This table holds calculated volume per atom and Poisson's ratio for 11 crystals that contain vanadium. The method is r2SCAN, and the program is the unnamed code.

| crystal | volume per atom (Å³) | Poisson's ratio |
|---|---|---|
| VSi2 (P6_222) | 12.5 | 0.165 |
| TaVN (P3m1) | 12.0 | 0.288 |
| VPt3 (Cu3Au type) | 14.8 | 0.296 |
| VWB4 (Pmma) | 8.3 | 0.250 |
| V4Fe4Bi3Sb (P-43m) | 16.7 | 0.382 |
| VRuSi (half-Heusler) | 15.3 | 0.420 |
| ThVB4 (Cmmm) | 11.0 | 0.165 |
| MgTaVO6 (Amm2) | 15.6 | 0.352 |
| V2O5 (Pmmn) | 12.7 | 0.274 |
| VPdPt (Pmmn) | 14.3 | 0.317 |
| VSiC2 (P3m1) | 10.9 | 0.290 |

As volume per atom rises, Poisson's ratio mostly rises too. Against this tendency, the volume per atom of VSi2 exceeds that of VSiC2 (12.5 Å³ against 10.9 Å³), while its Poisson's ratio is lower: 0.165 against 0.290. Volume per atom barely separates ThVB4 from VSiC2 (11.0 Å³, 10.9 Å³). Poisson's ratio does: 0.165 against 0.290.